# Band gap and effective electron mass of crystals of two elements

Calculations with revPBE in VASP yielded the band gap and effective electron mass of 8 crystals of two elements, which are listed below. These calculations were performed on structures relaxed earlier with PBEsol. The mean atomic mass is not a calculated quantity but follows directly from the chemical formula.

| crystal | band gap (eV) | electron mass (mₑ) | mean atomic mass (u) |
|---|---|---|---|
| Si2C3 (R3m) | 0.30 | 0.41 | 18.4 |
| In2O3 (R-3c) | 1.32 | 0.17 | 55.5 |
| SiC (P6_3mc) | 1.77 | 0.38 | 20.0 |
| TiO2 (P2_1/c) | 2.26 | 1.92 | 26.6 |
| Ga2O3 (R-3c) | 2.81 | 0.23 | 37.5 |
| Sc2O3 (R-3c) | 4.28 | 1.63 | 27.6 |
| SiO2 (C222_1) | 5.83 | 0.55 | 20.0 |
| Al2O3 (R-3c) | 6.17 | 0.38 | 20.4 |

Of all entries, Al2O3 shows the largest band gap, 6.17 eV, and Si2C3 the smallest, 0.30 eV. We find no systematic dependence of the effective electron mass on the band gap among these crystals.